Using MACE-MPA-0+D3(BJ) in MACE, we calculated the change in volume per atom and distance to the site's neighbours of 16 tellurium-doped crystals that contain sulfur, and the results are listed below.

```
crystal    crystal structure                      defect  change in volume (%)  mean distance to neighbours (Å)
ZnS                   P6_3mc  Te-doped, cell of 48 atoms                   1.6                           2.5376
Al8Se7S                 P3m1  Te-doped, cell of 64 atoms                   0.7                           2.6269
GaSBr                   Pmmn  Te-doped, cell of 24 atoms                   1.4                           2.6577
As2S3                 P2_1/c  Te-doped, cell of 40 atoms                   1.9                           2.6646
HgS                   P3_221  Te-doped, cell of 24 atoms                   3.0                           2.6725
WSeS                     R3m  Te-doped, cell of 36 atoms                   1.3                           2.6807
WMoSe2S2                P3m1  Te-doped, cell of 24 atoms                   1.5                           2.6935
Mg3SeS2                P-3m1  Te-doped, cell of 24 atoms                   2.4                           2.7585
Mo2SBr2                 Cmcm  Te-doped, cell of 30 atoms                  -0.6                           2.7729
Zn2HgSeS2               P3m1  Te-doped, cell of 36 atoms                   0.0                           2.8428
HfSeS                   P3m1  Te-doped, cell of 36 atoms                   1.2                           2.8504
Sn3SeS5                 P3m1  Te-doped, cell of 36 atoms                   1.8                           2.8546
Sn2SeS3                 P3m1  Te-doped, cell of 36 atoms                   1.9                           2.8613
SbSI                    Pnma  Te-doped, cell of 24 atoms                  -1.0                           2.9502
Sb4Se3S3              Pmc2_1  Te-doped, cell of 40 atoms                   1.0                           3.0961
Cd3SeS2                   C2  Te-doped, cell of 24 atoms                   2.7                           3.1407
```

The table spans change in volume per atom values from -1.0 % for Te-doped SbSI up to 3.0 % for Te-doped HgS. In this table, change in volume per atom and distance to the site's neighbours show no clear relation to each other.